# Computed values of formation energy and volume per atom, crystals that contain bismuth

Listed below are the formation energy and volume per atom of 9 crystals that contain bismuth, as calculated with PBEsol in the unnamed plane-wave code. Keep in mind that the mean atomic mass comes from the chemical formula, not from the calculations.

```
crystal             formation energy (eV/atom)  mean atomic mass (u)  volume per atom (Å³)
LiTiSnBiO6 (R3)                         −2.050                  47.8                 11.88
BiSbAs2O8 (Pm)                          −1.324                  50.7                 14.72
Ba2TaBiO6 (P4/mmm)                      −2.453                  76.1                 15.62
TaPb2BiO6 (I4/m)                        −1.743                  90.0                 14.81
Bi2SeCl2O (P-4m2)                       −0.669                  97.3                 22.50
Bi2TeO2 (I4/mmm)                        −0.948                 115.5                 19.88
NaScBi2Sb2 (Pm)                         −0.338                 121.6                 26.68
Cd4Bi2O (I4/mmm)                        −0.133                 126.2                 23.12
GaIn2Bi3 (Imm2)                          0.059                 154.4                 35.77
```

Looking at the formation energy column, the values range from −2.453 eV/atom for Ba2TaBiO6 up to 0.059 eV/atom for GaIn2Bi3. On the whole, a higher formation energy tends to come with a higher mean atomic mass. An exception: LiTiSnBiO6 has a formation energy of −2.050 eV/atom and Ba2TaBiO6 one of −2.453 eV/atom, so the formation energy of LiTiSnBiO6 is higher. Even so, the mean atomic mass of LiTiSnBiO6 (47.8 u) is lower than that of Ba2TaBiO6 (76.1 u).